**Computed mean nearest-neighbour distance and formation energy for crystals of space group C2/m that contain selenium**

For this sheet I ran PET-OMAD-S calculations in UPET on 7 crystals of space group C2/m that contain selenium. The table gives the resulting mean nearest-neighbour distance and formation energy. The column of mean atomic mass needs no calculation, since the formula determines it.

| crystal | mean nearest-neighbour distance (Å) | formation energy (eV/atom) | mean atomic mass (u) |
|---|---|---|---|
| Ge6Te3Se2S | 2.78 | −0.16 | 84.05 |
| Cd5Te4Se | 2.90 | −0.30 | 115.14 |
| Sn6Te3Se2S | 2.97 | −0.36 | 107.09 |
| Sn8TeSe7 | 2.98 | −0.42 | 101.88 |
| Pb6Te3Se2S | 3.05 | −0.45 | 151.33 |
| Pb8TeSe7 | 3.05 | −0.51 | 146.12 |
| LiAsSe2 | 2.49 | −0.55 | 59.95 |

When I follow one element down its group, the mean nearest-neighbour distance increases without exception: Ge6Te3Se2S 2.78 Å, Sn6Te3Se2S 2.97 Å, Pb6Te3Se2S 3.05 Å. Crystals with a larger mean nearest-neighbour distance mostly have a higher mean atomic mass as well. I note an exception in Sn8TeSe7 and Cd5Te4Se: Sn8TeSe7 has the larger mean nearest-neighbour distance (2.98 Å, against 2.90 Å for Cd5Te4Se), while its mean atomic mass of 101.88 u is lower than the 115.14 u of Cd5Te4Se.